### Results for aluminium-doped crystals that contain nitrogen: distance to the site's neighbours, gap between filled and empty levels and change in volume per atom

The distance to the site's neighbours, gap between filled and empty levels and change in volume per atom reported here for 8 aluminium-doped crystals that contain nitrogen are calculated values. They were obtained with Quantum ESPRESSO, using PBEsol.

```
crystal	crystal structure	defect	mean distance to neighbours (Å)	gap between filled and empty levels (eV)	change in volume (%)
Sc3InN4	P2/c	Al-doped, cell of 32 atoms	2.1866	0.85	-2.0
YSc2N3	Immm	Al-doped, cell of 30 atoms	2.2345	0.03	-1.2
Sc2GaN3	P-3m1	Al-doped, cell of 24 atoms	2.1140	0.62	-0.7
GaIn3N4	Pm	Al-doped, cell of 32 atoms	1.9387	0.11	-0.5
SiGe5N8	Pm	Al-doped, cell of 28 atoms	1.8425	0.00	0.3
Sr2ZnN2	I4/mmm	Al-doped, cell of 25 atoms	1.7718	0.00	0.5
Si3Ge3N8	P-6	Al-doped, cell of 28 atoms	1.8436	0.00	1.7
SiN2	Pa-3	Al-doped, cell of 24 atoms	1.9688	0.00	1.9
```

The largest change in volume per atom in the table is found for Al-doped SiN2, at 1.9 %, and the smallest for Al-doped Sc3InN4, at -2.0 %. In general, a larger change in volume per atom is accompanied by a smaller gap between filled and empty levels. Counter to this tendency, the gap between filled and empty levels of Al-doped Sc2GaN3 (0.62 eV) is larger than that of Al-doped YSc2N3 (0.03 eV), even though the change in volume per atom of Al-doped Sc2GaN3 is larger (-0.7 % vs -1.2 %). When the crystals are divided according to whether they contain silicon, the mean change in volume per atom is 1.3 % for the 3 that do and -0.8 % for those that do not.